I calculated the band gaps of 10 crystals of space group Cm that contain oxygen with rSCAN, using VASP, and the values are collected in the table below. The crystal structures I started from were relaxed with PBEsol. The column with the mean atomic mass is taken from the formula, not from the calculations.

| crystal | band gap (eV) | mean atomic mass (u) |
|---|---|---|
| AlGaO3 | 3.870 | 29 |
| Mg2Al3InO8 | 3.687 | 27 |
| AlGa3O6 | 3.354 | 33 |
| GdGa3O6 | 2.784 | 46 |
| TaNbO5 | 2.497 | 51 |
| Mg3Zn2CdO6 | 2.058 | 34 |
| NbVO5 | 1.905 | 32 |
| MgZn3O4 | 1.810 | 36 |
| Tl3Cu5O4 | 0.388 | 83 |
| In3Cu5O4 | 0.000 | 61 |

The spread in band gap is set by AlGaO3, at 3.870 eV, and In3Cu5O4, at 0.000 eV. There is a loose tendency for crystals with a larger band gap to have a lower mean atomic mass.

An exception I noticed is GdGa3O6: its band gap of 2.784 eV is above the 1.905 eV of NbVO5, but its mean atomic mass, 46 u, is higher than the 32 u I get for NbVO5. Split by whether they contain aluminium, the crystals give mean band gaps of 3.637 eV (those 3) and 1.635 eV (the rest).